**Calculated shear modulus, volume per atom and elastic constant C44 for crystals of four elements**

For 20 crystals of four elements, the shear modulus, volume per atom and elastic constant C44 given below were calculated with PET-OMat-S using UPET.

```
crystal               shear modulus (GPa)  volume per atom (Å³)  C44 (GPa)
Hf2TiNb2C5 (I4mm)                   177.8                11.636     157.13
ZrHf2Ti2N5 (R3m)                    144.5                10.958     166.67
Y3Sc3AlN7 (R3m)                     113.5                12.439     115.83
MnFeCoNi9 (P4mm)                     92.6                11.044     131.13
ScAl2BiO6 (R3)                       89.5                10.704      80.13
HfPdRuSi2 (I-4m2)                    83.7                15.570      73.88
La2Pt3Ru3B4 (P6/mmm)                 82.1                14.200      87.70
LuMnCoSi2 (I-4m2)                    65.6                14.783      82.27
LaMnCoGe2 (I-4m2)                    49.9                18.033      61.56
Pd3Pt3Si2Ge (P-62m)                  47.5                15.163      63.51
Ga3Fe3Co4Ni2 (P-3m1)                 45.1                11.798      43.66
Sr2AgAuP2 (P-6m2)                    34.5                23.663      28.89
MgZn2Se2S (P-3m1)                    34.3                19.006      34.08
Ca3Ag3SbAs2 (P-62m)                  31.6                22.961      34.32
MgCd3Co2O6 (P31m)                    26.6                14.559      23.22
LaScBi2O6 (R3)                       23.0                15.923      37.60
CoCu2Au3Sn6 (P-3m1)                  23.0                21.027      32.37
LiLu4ScS8 (F-43m)                    19.1                23.808      23.65
Mg4TeSeS2 (P-4m2)                    14.3                26.593      20.03
Cs2BaHfS4 (P-3m1)                    12.0                31.165      11.67
```

Comparing any two crystals, the one with the higher elastic constant C44 usually has the higher shear modulus too. LaScBi2O6 and Sr2AgAuP2 go against this tendency: LaScBi2O6 has the higher elastic constant C44 (37.60 GPa against 28.89 GPa), yet its shear modulus, 23.0 GPa, is lower than that of Sr2AgAuP2, 34.5 GPa.

The 4 crystals that contain hafnium have a mean shear modulus of 104.5 GPa, the others one of 49.5 GPa. Among these crystals, Cs2BaHfS4 has the lowest shear modulus, 12.0 GPa, while that of Hf2TiNb2C5 is highest, 177.8 GPa.